We calculated the distance to the site's neighbours, change in volume per atom and density of states near the Fermi level of 14 point defects in crystals that contain nitrogen with PBE as implemented in VASP, and the table that follows reports the values obtained.

```
crystal,crystal structure,defect,mean distance to neighbours (Å),change in volume (%),DOS within 0.4 eV of the Fermi level (states/eV per atom)
Hf3TiCN3,P4mm,16.7% Nb,2.26,-1.3,0.34
ZrHfTi2N4,Cmmm,"W-doped, cell of 32 atoms",2.18,-1.1,0.43
ZrN,I4/mmm,"V-doped, +3% biaxial strain in the (001) plane, cell of 32 atoms",2.30,-0.6,0.37
Nb2CN,P3m1,5.56% Ta,2.21,0.0,0.40
Hf4CN3,Pm-3m,"H-doped, cell of 32 atoms",2.30,0.1,0.29
Ta2WMoN4,P-6m2,"Nb-doped, cell of 32 atoms",2.18,0.3,0.32
NbVCN,R3m,"B-doped, cell of 28 atoms",2.16,0.5,0.47
ZrHf3N4,Pm-3m,6.25% C,2.26,0.5,0.30
TaNbN2,Pmm2,"12.5% Sb, −1% biaxial strain in the (010) plane",2.37,0.7,0.09
ZrHfN2,P-6m2,12.5% C,2.28,0.9,0.25
HfNb2CN2,P-3m1,25% Zr,2.32,2.3,0.34
LaNiBN,P4/nmm,25% F,2.41,2.5,0.47
Zr3Ti4N7,Immm,12.5% Sn,2.23,2.6,0.43
TiNbCN,R3m,25% Cl,2.44,6.7,0.44
```

Across this table, the density of states near the Fermi level and the change in volume per atom show no clear relation to each other.